Band gaps calculated for crystals of space group R-3m

Calculations with PBE0 in VASP give the band gaps of the 10 crystals of space group R-3m listed in the table below. Before these calculations were made, the structures were relaxed with r2SCAN, a different method. Unlike the other columns, the mean atomic mass is not calculated but follows from the formula alone.

| crystal | mean atomic mass (u) | band gap (eV) |
|---|---|---|
| Y4HfTi3O14 | 41 | 5.33 |
| CrAgO2 | 48 | 3.51 |
| Y4HfSi3O14 | 38 | 6.44 |
| GaIn3N4 | 59 | 1.92 |
| In3BN4 | 51 | 1.77 |
| CrAuO2 | 70 | 2.87 |
| AlIn3N4 | 53 | 2.48 |
| NaAgCl2 | 50 | 4.83 |
| Y4HfGe3O14 | 44 | 5.88 |
| GaCuO2 | 41 | 3.15 |

Of all the crystals in the table, Y4HfSi3O14 has the largest band gap, 6.44 eV, and In3BN4 the smallest, 1.77 eV. A larger band gap mostly goes together with a lower mean atomic mass in this table, although some crystals depart from this. CrAuO2 is an exception: its band gap is larger than that of In3BN4 (2.87 eV against 1.77 eV), yet its mean atomic mass is higher, 70 u against 51 u.